### Computed effective electron mass and formation energy of crystals that contain boron

The table lists the effective electron mass and formation energy of 8 crystals that contain boron, calculated with PBEsol in GPAW 26.7.0. The mean atomic mass column reflects the formula of each crystal, not a computed value.

\begin{tabular}{lrrrr}
\hline
crystal & structure & electron mass (mₑ) & formation energy (eV/atom) & mean atomic mass (u) \\
\hline
GaBSbAs & R3m & 0.3 & 0.08 & 69.3 \\
Sr2MgB2Se6 & C2/m & 0.6 & -0.93 & 63.2 \\
B4Sb2AsP & I-42m & 0.3 & 0.14 & 49.1 \\
NaAgB2S4 & I422 & 0.3 & -0.44 & 35.1 \\
NaBCl4 & Cmcm & 0.5 & -1.29 & 29.3 \\
Mg2VBO6 & R3 & 2.8 & -2.51 & 20.6 \\
AlInB6N8 & Cm & 0.6 & -0.78 & 19.9 \\
Ge2B12C & Cm & 0.3 & 0.13 & 19.1 \\
\hline
\end{tabular}

A higher formation energy usually goes with a smaller effective electron mass in this set. AlInB6N8 and NaBCl4 go the other way. AlInB6N8 has the higher formation energy, -0.78 eV/atom against -1.29 eV/atom, and still its effective electron mass is larger, 0.6 mₑ against 0.5 mₑ.